## Calculated mean nearest-neighbour distance, density of states near the Fermi level and Fermi velocity of crystals that contain gold

Here we compare 11 crystals that contain gold in terms of their mean nearest-neighbour distance, density of states near the Fermi level and Fermi velocity. The values were computed with PBE, using VASP 6.6.1.

| crystal | mean nearest-neighbour distance (Å) | DOS within 0.2 eV of the Fermi level (states/eV per atom) | mean Fermi velocity (×10⁵ m/s) |
|---|---|---|---|
| InAuSe2 (P3m1) | 2.612 | 0.17 | 3.13 |
| InAg2Au (P3m1) | 2.922 | 0.24 | 11.06 |
| InAg2Au (P4/mmm) | 2.928 | 0.29 | 11.44 |
| Cu2Au (CdI2 type) | 2.601 | 0.30 | 10.65 |
| CdAuSn2 (P-3m1) | 2.881 | 0.37 | 8.31 |
| Au2Pt (I4/mmm) | 2.867 | 0.45 | 7.69 |
| Mn2ZnAu (P4/mmm) | 2.689 | 0.61 | 4.40 |
| ScAg2Au (Heusler) | 2.887 | 0.69 | 5.24 |
| AuPt (P4/mmm) | 2.841 | 0.81 | 4.82 |
| AgAuO (half-Heusler) | 2.518 | 0.97 | 1.41 |
| CoAu (P4/mmm) | 2.732 | 1.20 | 2.96 |

The mean nearest-neighbour distance and the Fermi velocity broadly go together: where the mean nearest-neighbour distance is larger, the Fermi velocity is usually higher as well. One exception is AuPt: its mean nearest-neighbour distance of 2.841 Å is larger than that of Cu2Au (2.601 Å), but its Fermi velocity, 4.82 ×10⁵ m/s, is lower than the 10.65 ×10⁵ m/s of Cu2Au. The mean nearest-neighbour distance is largest for InAg2Au (P4/mmm) (2.928 Å) and smallest for AgAuO (2.518 Å). Although InAuSe2 and Cu2Au share nearly the same mean nearest-neighbour distance (2.612 Å versus 2.601 Å), they differ clearly in Fermi velocity, at 3.13 ×10⁵ m/s and 10.65 ×10⁵ m/s.